Survey of transverse speed of sound, volume per atom and Poisson's ratio across crystals that contain molybdenum

The table below lists the transverse speed of sound, volume per atom and Poisson's ratio of 13 crystals that contain molybdenum, calculated with HSE06 in the unnamed code. The column for mean atomic mass is derived from the chemical formulae rather than from the calculations.

```
crystal	structure	transverse speed of sound (km/s)	volume per atom (Å³)	mean atomic mass (u)	Poisson's ratio
VMo	CsCl type	2.3	14.07	73.45	0.4173
NbRuMo2	F-43m	3.3	15.40	96.47	0.3165
NbMo3	Immm	3.4	15.93	95.19	0.3085
AlRu3Mo2	P4/mmm	3.5	13.93	87.02	0.3011
VMo7	P4/mmm	3.6	15.10	90.32	0.2977
HfMoSi	P-62m	3.0	16.38	100.84	0.2949
Mo3Ge	Pm-3n	3.7	14.81	90.12	0.2779
CrMoP2	P-6m2	5.1	13.00	52.47	0.2010
MoP2	Cmc2_1	4.9	14.39	52.63	0.1981
VMoGe4	Cmme	4.0	14.56	72.90	0.1913
Al10WMo	P321	4.7	15.16	45.80	0.1791
NbMoSi4	P4/mmm	5.4	13.86	50.20	0.1686
WMoSiGe3	Amm2	4.2	14.49	87.63	0.1642
```

The Poisson's ratio ranges from 0.1642 for WMoSiGe3 to 0.4173 for VMo. For most pairs of crystals in the table, the one with the higher transverse speed of sound has the lower Poisson's ratio. An exception is CrMoP2. Its transverse speed of sound (5.1 km/s) is higher than that of WMoSiGe3 (4.2 km/s), yet its Poisson's ratio, 0.2010, is higher than the 0.1642 of WMoSiGe3.